Minimum optical phonon frequency, density, minimum direct gap and effective electron mass for a set of crystals of space group P6_3mc

Listed here are 7 crystals of space group P6_3mc together with their minimum optical phonon frequency, density, minimum direct gap and effective electron mass, each calculated with r2SCAN+rVV10 in the unnamed plane-wave code.

```
crystal	min. optical phonon at Γ (cm⁻¹)	density (g/cm³)	minimum direct gap (eV)	electron mass (mₑ)
SnSiO4	-122.68	2.64	3.744	0.5
TiSiO4	-42.50	1.90	4.598	2.9
GaInSe2	17.64	5.27	0.922	0.1
ZnPbTe2	19.24	6.72	1.628	0.2
GaInS2	21.56	4.32	1.477	0.2
ZnPbS2	23.86	5.90	2.131	0.3
MoTeSe	24.57	7.29	1.308	0.5
```

Of the crystals in the table, MoTeSe has the highest minimum optical phonon frequency (24.57 cm⁻¹) and SnSiO4 the lowest (-122.68 cm⁻¹). There is a general tendency for the minimum optical phonon frequency to be higher in crystals whose density is higher. SnSiO4 and TiSiO4 run against this tendency. SnSiO4 has the higher density of the two (2.64 g/cm³ against 1.90 g/cm³), yet its minimum optical phonon frequency is lower (-122.68 cm⁻¹ against -42.50 cm⁻¹). In the table of phonon frequencies, a negative entry stands for an imaginary frequency, and any such entry means the structure is not stable as given.